**Films with (100) faces: net spin moment per atom, surface energy and mean nearest-neighbour distance**

Each row of the table is one of 8 films with (100) faces. The columns give the net spin moment per atom, surface energy and mean nearest-neighbour distance. All entries were obtained with PBE in the unnamed code.

\begin{tabular}{lrrrrr}
\hline
crystal & crystal structure & film & net moment per atom (μB) & surface energy (J/m²) & mean nearest-neighbour distance (Å) \\
\hline
GaCoAgO3(100) & Pmn2\_1 & 6.0 Å & 0.52 & 0.45 & 1.986 \\
VO2(100) & C2/m & 11.5 Å & 0.33 & 0.73 & 1.801 \\
Sr2HfRuO6(100) & I4/m & 8.5 Å & 0.20 & 1.15 & 2.074 \\
TiVO4(100) & Pmn2\_1 & 7.3 Å & 0.10 & 1.20 & 1.781 \\
Mn2AlAs(100) & P2\_1 & 4.7 Å & 1.49 & 1.27 & 2.477 \\
GdPdRuSi2(100) & I-4m2 & 4.1 Å & 1.40 & 1.69 & 2.438 \\
FeNi(100) & C2/m & 16.5 Å & 1.66 & 1.94 & 2.485 \\
Fe3C(100) & Pnma & 7.5 Å & 1.56 & 2.99 & 1.959 \\
\hline
\end{tabular}

The surface energy and the net spin moment per atom tend to rise together. This holds for most, though not necessarily all, entries. TiVO4(100) and GaCoAgO3(100) go against this tendency. TiVO4(100) has the higher surface energy, 1.20 J/m² against 0.45 J/m². Yet its net spin moment per atom is smaller, 0.10 μB against 0.52 μB. Split the table into the 4 crystals that contain oxygen and the others. The mean net spin moment per atom is 0.29 μB in the first group. It is 1.53 μB in the second.